The following table contains calculated density of states near the Fermi level and net spin moment per atom for 15 films that contain iron. The calculations used PBEsol as implemented in FLEUR MaX-R8.1.

| crystal | crystal structure | film | DOS within 0.2 eV of the Fermi level (states/eV per atom) | net moment per atom (μB) |
|---|---|---|---|---|
| AlFe(110) | – | 8 Å, Al at the surface | 0.963 | 0.7 |
| Fe5Si2Ge3(10-10) | – | 7 Å, Si at the surface | 0.808 | 0.7 |
| FeGe(10-10) | – | 7 Å, Ge at the surface | 0.842 | 0.8 |
| Fe2Co3Pt15(111) | – | 11 Å, Fe at the surface | 1.383 | 0.8 |
| Fe5Ge3Sn2(10-10) | – | 7 Å, Sn at the surface | 0.920 | 0.9 |
| FeNi2Cu(001) | – | 9 Å, Cu at the surface | 0.885 | 0.9 |
| FeNi3Pt(100) | – | 7 Å, Pt at the surface | 1.381 | 1.0 |
| Fe2Pt3Si(110) | – | 11 Å, Si at the surface | 0.569 | 1.0 |
| Fe3Ni5Ru2(101) | – | 10 Å, Ru at the surface | 1.217 | 1.2 |
| FeRu(0001) | – | 8 Å, Fe at the surface | 1.353 | 1.2 |
| FeNi2Pt(110) | Pmmm | 4.2 Å | 1.051 | 1.2 |
| FeCu(111) | – | 8 Å, Fe at the surface | 1.007 | 1.3 |
| Fe2Ni3(001) | – | 9 Å, Fe at the surface | 1.278 | 1.5 |
| Fe13Mo2(111) | – | 12 Å, Mo at the surface | 0.831 | 1.7 |
| MnFe2Pt3(110) | – | 11 Å, Mn at the surface | 0.815 | 1.8 |

Although their density of states near the Fermi level is almost equal, 0.808 states/eV per atom for Fe5Si2Ge3(10-10) and 0.815 states/eV per atom for MnFe2Pt3(110), the two differ clearly in net spin moment per atom: 0.7 μB against 1.8 μB. Among the crystals listed, the density of states near the Fermi level gives no clear indication of the net spin moment per atom. Averaged over the 3 crystals that contain germanium, the net spin moment per atom is 0.8 μB. Over the other crystals it is 1.2 μB.